Below are the volume per atom, elastic constant C13 and Debye temperature of 10 crystals that contain tellurium. Each value was computed with r2SCAN in GPAW. A calculated result does not establish that a crystal can be made, and some of the crystals considered here exist only on paper.

| crystal | volume per atom (Å³) | C13 (GPa) | elastic Debye temperature (K) |
|---|---|---|---|
| HgTe (P3_121) | 32.17 | 8.3 | 111.6 |
| NaAuTe (P6_3/mmc) | 26.68 | 11.2 | 148.8 |
| Ga2TeS2 (I4_1md) | 26.08 | 15.2 | 255.4 |
| Sn3TeSeS (P3m1) | 28.27 | 23.9 | 196.3 |
| HgCdTe2 (P3m1) | 35.29 | 26.0 | 146.1 |
| ZnCd2Te2Se (P3m1) | 30.62 | 30.8 | 188.9 |
| Zn2HgTe2S (P3m1) | 27.50 | 33.0 | 194.7 |
| GaAgHg2Te4 (I-4) | 32.98 | 37.0 | 156.5 |
| Zn3Te2Se (I-4m2) | 26.35 | 42.5 | 246.3 |
| Al3CuAs2Te2 (P-4m2) | 25.07 | 50.0 | 311.1 |

No crystal in the table exceeds the volume per atom of HgCdTe2, which is 35.29 Å³, and none falls below that of Al3CuAs2Te2, which is 25.07 Å³. Crystals with a higher Debye temperature tend to have a smaller volume per atom. Sn3TeSeS and NaAuTe run against this tendency. Although the Debye temperature of Sn3TeSeS is higher, 196.3 K as against 148.8 K, its volume per atom (28.27 Å³) is larger than that of NaAuTe (26.68 Å³). Among the 4 crystals that contain mercury, the volume per atom averages 31.98 Å³, and among the others it averages 27.18 Å³.